Properties of point defects in crystals that contain aluminium: change in volume per atom, substitution energy and distance to the site's neighbours

This table collects calculated change in volume per atom, substitution energy and distance to the site's neighbours for 10 point defects in crystals that contain aluminium. All values come from MACE-MPA-0 calculations carried out in MACE.

<table>
<tr><th>crystal</th><th>crystal structure</th><th>defect</th><th>change in volume (%)</th><th>substitution energy (eV)</th><th>mean distance to neighbours (Å)</th></tr>
<tr><td>Al2O3</td><td>R3m</td><td>Ga-doped, cell of 35 atoms</td><td>1.15</td><td>3.282</td><td>1.90</td></tr>
<tr><td>GaAlN2</td><td>P3m1</td><td>Ge-doped, cell of 32 atoms</td><td>0.38</td><td>1.103</td><td>1.90</td></tr>
<tr><td>Al3GaO6</td><td>R-3</td><td>Ge-doped, cell of 40 atoms</td><td>0.15</td><td>1.570</td><td>1.96</td></tr>
<tr><td>AlCuSi2N4</td><td>I-4</td><td>Zn-doped, cell of 32 atoms</td><td>0.95</td><td>2.028</td><td>2.03</td></tr>
<tr><td>MnAl2Cu</td><td>P4/mmm</td><td>Ni-doped, cell of 32 atoms</td><td>-0.60</td><td>-0.898</td><td>2.65</td></tr>
<tr><td>AlSb</td><td>wurtzite</td><td>Zn-doped, cell of 36 atoms</td><td>0.09</td><td>0.224</td><td>2.66</td></tr>
<tr><td>Al4NiPt3</td><td>R3</td><td>Li-doped, cell of 32 atoms</td><td>0.81</td><td>0.375</td><td>2.67</td></tr>
<tr><td>Mn3Al10</td><td>P6_3/mmc</td><td>Si-doped, cell of 26 atoms</td><td>-0.67</td><td>0.322</td><td>2.78</td></tr>
<tr><td>TaAl3</td><td>Cu3Au type</td><td>Cu-doped, cell of 32 atoms</td><td>-0.99</td><td>-0.842</td><td>2.80</td></tr>
<tr><td>AlGa2In3Sb6</td><td>P3m1</td><td>Sn-doped, cell of 36 atoms</td><td>0.28</td><td>0.475</td><td>2.85</td></tr>
</table>

As a rule, though not without exceptions, the crystals whose substitution energy is higher also have the larger change in volume per atom. The tendency does not hold for Ge-doped Al3GaO6 and Li-doped Al4NiPt3. With a substitution energy of 1.570 eV, Ge-doped Al3GaO6 exceeds Li-doped Al4NiPt3 (0.375 eV), while its change in volume per atom of 0.15 % is smaller than the 0.81 % of Li-doped Al4NiPt3. No crystal in the table exceeds the change in volume per atom of Ga-doped Al2O3, which is 1.15 %, and none falls below that of Cu-doped TaAl3, which is -0.99 %. All defects are taken as neutral, with energies referred to exchange of atoms with the pure elements.